Here we look at 7 crystals that contain indium. Their minimum direct gaps were calculated with rev-vdW-DF2, using Quantum ESPRESSO 7.5, and are collected in the table. The structures were not relaxed with the same method: that step was done earlier with PBE. The mean atomic mass is taken from the formula, not computed in the calculations.

| crystal | mean atomic mass (u) | minimum direct gap (eV) |
|---|---|---|
| Al3InSb4 (P-43m) | 85.4 | 0.74 |
| AlIn2SbP2 (I-4m2) | 73.4 | 0.15 |
| InAgS2 (I-42d) | 71.7 | 0.21 |
| Al3InAs4 (P-43m) | 61.9 | 1.13 |
| InPS3 (Immm) | 48.4 | 1.63 |
| Al3InP4 (P-43m) | 40.0 | 1.76 |
| Al3InN4 (P-43m) | 31.5 | 2.43 |

In this set, no crystal has a minimum direct gap above that of Al3InN4 (2.43 eV), and none has one below that of AlIn2SbP2 (0.15 eV). If we order the crystals by mean atomic mass, the minimum direct gap mostly falls along the list. A case that runs against it is Al3InSb4, whose mean atomic mass of 85.4 u exceeds the 73.4 u of AlIn2SbP2, while its minimum direct gap of 0.74 eV is larger than the value for AlIn2SbP2, 0.15 eV. Going down the group, the minimum direct gap falls at each step: Al3InN4 2.43 eV, Al3InP4 1.76 eV, Al3InAs4 1.13 eV, Al3InSb4 0.74 eV.